**Calculation results for barium-doped crystals that contain oxygen, substitution energy and gap between filled and empty levels**

Quantum ESPRESSO was used with PBE to calculate the substitution energy and gap between filled and empty levels of 10 barium-doped crystals that contain oxygen. The table gives the results.

| crystal | crystal structure | defect | substitution energy (eV) | gap between filled and empty levels (eV) |
|---|---|---|---|---|
| CaTi2PbO6 | P4mm | Ba-doped, cell of 40 atoms | -3.87 | 2.163 |
| ZrFe2PbO6 | R3 | Ba-doped, cell of 40 atoms | -3.63 | 0.953 |
| Sr2LaFeO6 | R-3 | Ba-doped, cell of 30 atoms | 0.06 | 0.708 |
| SrTiO3 | cubic perovskite | Ba-doped, cell of 40 atoms | 0.37 | 1.826 |
| SrBe3O4 | P-62c | Ba-doped, cell of 48 atoms | 0.38 | 4.160 |
| SrCaTi2O6 | I-42m | Ba-doped, cell of 40 atoms | 0.62 | 2.139 |
| CsLiSO4 | P6_3 | Ba-doped, cell of 28 atoms | 1.16 | 0.194 |
| LaYScAlO6 | R3 | Ba-doped, cell of 40 atoms | 4.18 | 0.000 |
| LaYAl2O6 | R32 | Ba-doped, cell of 40 atoms | 4.20 | 0.000 |
| LaNbO4 | I4_1/a | Ba-doped, cell of 24 atoms | 4.37 | 0.000 |

In most pairs of crystals, the one with the higher substitution energy has the smaller gap between filled and empty levels. Ba-doped SrBe3O4 and Ba-doped ZrFe2PbO6 break the tendency. With 0.38 eV, the substitution energy of Ba-doped SrBe3O4 is higher than the -3.63 eV of Ba-doped ZrFe2PbO6. Its gap between filled and empty levels, 4.160 eV, is larger than the 0.953 eV of Ba-doped ZrFe2PbO6. For Ba-doped LaNbO4, the substitution energy is 4.37 eV. No other crystal here reaches that. At the other end stands Ba-doped CaTi2PbO6, with -3.87 eV. Each defect is neutral. Its energy assumes that atoms go to or come from the pure elements.